Here we look at 7 films with (110) faces. The table shows their electron affinity and band gap. We calculated these values with PBE, using CP2K 2026.2.

```
crystal      crystal structure              film  electron affinity (eV)  band gap (eV)
HfC(110)           zinc blende             3.6 Å                   3.102           0.64
KCl(110)             rock salt            20.3 Å                   1.441           4.32
SiGe(110)          zinc blende  17.8 Å, H-capped                   3.537           0.97
ZnGeP2(110)              I-42d             3.9 Å                   4.510           1.35
CsI(110)             rock salt            13.9 Å                   1.593           3.17
SiC(110)           zinc blende  10.8 Å, H-capped                   3.070           2.02
InN(110)           zinc blende            14.3 Å                   4.889           0.30
```

Which crystal has the largest band gap? The answer is KCl(110), with 4.32 eV. The smallest band gap is found for InN(110), with 0.30 eV. There is a tendency in the table. Crystals with a larger band gap generally show a smaller electron affinity. It holds for most crystals, but not necessarily for all. Here is one exception. The band gap of ZnGeP2(110) is 1.35 eV, and that of HfC(110) is 0.64 eV. So ZnGeP2(110) has the larger band gap. But the electron affinity of ZnGeP2(110) is larger: 4.510 eV, compared with 3.102 eV for HfC(110).